### Point defects in crystals that contain tin and their calculated defect formation energy and gap between filled and empty levels

For 6 point defects in crystals that contain tin, the defect formation energy and gap between filled and empty levels were calculated with HSE06 using VASP 6.6.1, and the results are collected in the table below.

| crystal | crystal structure | defect | defect formation energy (eV) | gap between filled and empty levels (eV) |
|---|---|---|---|---|
| Mg2SnPbSe4 | Pmm2 | Se vacancy (site 1 of 4), cell of 31 atoms | 3.001 | 0.7 |
| Si3Sn3N8 | C2 | N vacancy (site 1 of 4), cell of 27 atoms | 2.134 | 0.8 |
| Si4GeSnC4 | I-4 | Si-on-Sn antisite, cell of 40 atoms | -1.022 | 1.7 |
| Si5SnN8 | Pm | Si vacancy (site 2 of 5), cell of 27 atoms | 7.887 | 3.1 |
| SiGe4SnN8 | I-4 | Si-on-Ge antisite, cell of 28 atoms | -2.323 | 3.3 |
| CdSiSnO5 | C2/c | Si-on-Sn antisite, cell of 48 atoms | -2.386 | 3.9 |

The gap between filled and empty levels ranges from 0.7 eV for the Se vacancy in Mg2SnPbSe4 to 3.9 eV for the Si-on-Sn antisite in CdSiSnO5. On the whole, the gap between filled and empty levels is smaller where the defect formation energy is higher. Compared with the N vacancy in Si3Sn3N8, the Si vacancy in Si5SnN8 has the higher defect formation energy (7.887 eV against 2.134 eV) and nevertheless the larger gap between filled and empty levels (3.1 eV against 0.8 eV), contrary to the tendency.

All defects are neutral, and their energies refer to the exchange of atoms with the pure elements.